### Crystals that contain arsenic: elastic constant C13, bulk modulus, Debye temperature and Poisson's ratio

The values in the table are not measured but calculated: elastic constant C13, bulk modulus, Debye temperature and Poisson's ratio for 9 crystals that contain arsenic, obtained with PET-OMAD-S in UPET.

| crystal | structure | C13 (GPa) | bulk modulus (GPa) | elastic Debye temperature (K) | Poisson's ratio |
|---|---|---|---|---|---|
| CuAsN2 | I-42d | 128 | 161.39 | 478.0 | 0.326 |
| GaIn3As2N2 | P-4m2 | 72 | 85.49 | 270.8 | 0.344 |
| Ga4AsP3 | I-42m | 55 | 73.66 | 372.9 | 0.256 |
| B5As2P3 | R3m | 53 | 148.34 | 777.8 | 0.182 |
| YMg2AsC | P4mm | 51 | 75.00 | 447.5 | 0.217 |
| Al5As2P3 | R3m | 42 | 76.97 | 438.5 | 0.281 |
| SrZn2As2 | P-3m1 | 33 | 57.59 | 294.5 | 0.249 |
| Zn4InAs3 | P4/mmm | 30 | 47.78 | 186.9 | 0.364 |
| In2SbAs | R3m | 27 | 44.89 | 207.6 | 0.290 |

In this set, no crystal has an elastic constant C13 above that of CuAsN2 (128 GPa), and none has one below that of In2SbAs (27 GPa). As a rule, the elastic constant C13 and the bulk modulus rise together here, although the rule need not hold for every pair. A case that runs against it is Ga4AsP3, whose elastic constant C13 of 55 GPa exceeds the 42 GPa of Al5As2P3, while its bulk modulus of 73.66 GPa is lower than the value for Al5As2P3, 76.97 GPa.